**Films with (001) faces that contain indium: work function and density of states near the Fermi level**

This page collects calculated work function and density of states near the Fermi level for 6 films with (001) faces that contain indium. The calculations used PBE in GPAW. The crystal structures were relaxed beforehand with PBEsol.

| crystal | crystal structure | film | work function (eV) | DOS within 0.2 eV of the Fermi level (states/eV per atom) |
|---|---|---|---|---|
| GaIn2(001) | I4/mmm | 18.9 Å | 3.95 | 0.41 |
| In(001) | I4/mmm | 18.0 Å | 3.96 | 0.49 |
| AlInCu3(001) | – | 8 Å, In at the surface | 4.18 | 0.42 |
| Ta3In(001) | – | 13 Å, In at the surface | 3.68 | 0.74 |
| InP(001) | rock salt | 13.6 Å | 4.55 | 0.52 |
| AlIn2As3(001) | – | 8 Å, In at the surface | 4.26 | 0.41 |

Sorting by density of states near the Fermi level does not bring any clear order into the work function.